**Results for crystals that contain niobium: band gap and effective hole mass**

Using CP2K, the band gap and effective hole mass of 13 crystals that contain niobium were calculated with PBEsol. The results are tabulated below. Before these calculations, the structures were relaxed with r2SCAN.

\begin{tabular}{lrrr}
\hline
crystal & structure & band gap (eV) & hole mass (mₑ) \\
\hline
MgNb2S4 & Pnnm & 0.46 & 0.6 \\
Li7NbO6 & R3 & 3.84 & 1.2 \\
KLiNb2O6 & R3m & 2.53 & 1.6 \\
Nb2SnO6 & P-3m1 & 1.15 & 1.7 \\
YNbO4 & P2/c & 3.38 & 1.7 \\
YNbO4 & C2/c & 3.64 & 1.8 \\
YTaNbInO8 & P2 & 3.31 & 1.9 \\
LaYNb2O8 & P2 & 3.35 & 1.9 \\
La3NbO7 & Cmcm & 2.91 & 2.0 \\
YScTaNbO8 & P2 & 3.64 & 2.0 \\
Hf2NbAlO8 & I-4 & 2.99 & 2.1 \\
NbAlO4 & I-4m2 & 1.67 & 2.7 \\
Lu3NbO7 & Cmcm & 2.66 & 3.0 \\
\hline
\end{tabular}

Lu3NbO7 shows the largest effective hole mass of the table and MgNb2S4 the smallest. Within this set, the band gap and the effective hole mass vary without a clear connection.